We calculated the electron affinity, minimum direct gap and ionisation energy of 9 sheets that contain selenium. The method was LDA, and the program was GPAW. The results are in the table. The crystal structures had been relaxed with r2SCAN+rVV10 before these calculations.

```
crystal	form	electron affinity (eV)	minimum direct gap (eV)	ionisation energy (eV)
Ge2Sb2Se5	single layer	4.95	0.680	5.467
Sn2SeS	single layer	3.61	1.402	4.793
Sb4Te3Se3	single layer	4.79	0.623	5.092
Sn2TeSe	single layer	3.60	0.946	4.546
SnSe	2 layers	3.85	1.100	4.694
PtSnSe4	3 layers	5.19	0.709	5.561
GeSnSeS	2 layers	4.19	1.124	5.053
Ge2Bi2Se5	2 layers	5.12	0.424	5.548
Ge2TeSe	2 layers	3.69	0.893	4.577
```

- The ionisation energy was highest for PtSnSe4 (5.561 eV) and lowest for Sn2TeSe (4.546 eV).
- A larger electron affinity generally went with a higher ionisation energy. This was a tendency, not a strict rule.
- The tendency failed for SnSe and Sn2SeS. SnSe had a larger electron affinity (3.85 eV against 3.61 eV). But its ionisation energy of 4.694 eV was lower than the 4.793 eV of Sn2SeS.
- Among the crystals that contain tellurium, 3 in all, the ionisation energy averaged 4.738 eV. The remaining crystals averaged 5.186 eV.